## Density of states near the Fermi level, degree of spin polarisation near the Fermi level and net spin moment per atom of crystals that contain platinum

Here are the density of states near the Fermi level, degree of spin polarisation near the Fermi level and net spin moment per atom I got for 18 crystals that contain platinum. All values were calculated in VASP 6.6.1 with PBEsol.

```
crystal                DOS within 0.2 eV of the Fermi level (states/eV per atom)  degree of spin polarisation (%)  net moment per atom (μB)
Mn3Cu2PtSb3 (P3m1)                                                          0.40                            12.26                      1.43
MnGaPt2 (Heusler)                                                           0.51                            18.38                      1.02
Fe3Pd4Pt (Pmmm)                                                             0.82                            61.54                      1.33
Fe5Co3NiPt (P4mm)                                                           0.87                            61.39                      1.95
Fe3NiCuPt (Pm)                                                              0.89                            54.40                      1.46
Fe3Pd3Pt2 (P-4m2)                                                           0.92                            48.19                      1.34
Fe4Co5Pt (Cmmm)                                                             0.96                            64.10                      1.93
Mn3FeNi3Pt (P-4m2)                                                          1.02                            17.18                      1.75
Mn3Ni2Pt3 (P4mm)                                                            1.09                             2.96                      1.45
FeCoPtRh (Pmmm)                                                             1.19                             0.99                      1.29
CoNi3Pt2 (Cm)                                                               1.28                            67.09                      0.75
AlCoPt (half-Heusler)                                                       1.30                            70.30                      0.59
MnNi5PdPt (Pmmm)                                                            1.50                            39.54                      0.83
Ni4Pt (C2/m)                                                                1.57                            73.95                      0.58
Ni5Pd2Pt (Cmmm)                                                             1.59                            71.64                      0.55
Ni2Pt (P2/m)                                                                1.62                            59.33                      0.53
NiPt7 (P2/m)                                                                1.70                            20.78                      0.19
LaSmPt2Rh2 (Imm2)                                                           2.08                            75.09                      0.95
```

There was a general tendency for a larger net spin moment per atom to go with a lower density of states near the Fermi level. This did not hold for Mn3FeNi3Pt compared with MnGaPt2. With a larger net spin moment per atom of 1.75 μB against 1.02 μB, Mn3FeNi3Pt still had a higher density of states near the Fermi level, 1.02 states/eV per atom against 0.51 states/eV per atom. Averaged over the 5 crystals that contain manganese, the density of states near the Fermi level was 0.90 states/eV per atom. For the others the mean was 1.29 states/eV per atom.